# The volume per atom, electron–phonon coupling constant and phonon-limited resistivity at 300 K of crystals of space group P4/nmm as calculated

I used the unnamed code with r2SCAN to calculate the volume per atom, electron–phonon coupling constant and phonon-limited resistivity at 300 K of 9 crystals of space group P4/nmm. The table collects the results.

```
crystal	volume per atom (Å³)	electron–phonon coupling λ	resistivity from phonons at 300 K (μΩ cm)
TiMo2N	12.767	0.9	36.50
NiIrGe	13.155	0.7	68.37
ZrInN2	12.405	0.7	36.42
ZrTaN	14.458	0.5	21.61
TiVSi	14.255	0.4	30.22
PtRh	14.518	0.4	8.40
Cu2Sn	15.678	0.4	6.35
TaSiP	15.082	0.3	43.15
ScTiSi	18.124	0.3	43.71
```

Of the crystals listed, ScTiSi has the largest volume per atom (18.124 Å³) and ZrInN2 the smallest volume per atom (12.405 Å³). Where the volume per atom is larger, the electron–phonon coupling constant tends to be smaller. The tendency does not hold for TiMo2N and ZrInN2. The volume per atom of TiMo2N is larger (12.767 Å³ against 12.405 Å³), but its electron–phonon coupling constant (0.9) is larger than that of ZrInN2 (0.7). I split the table into the 3 crystals that contain silicon and the others. The mean volume per atom is 15.820 Å³ for the first group and 13.830 Å³ for the second.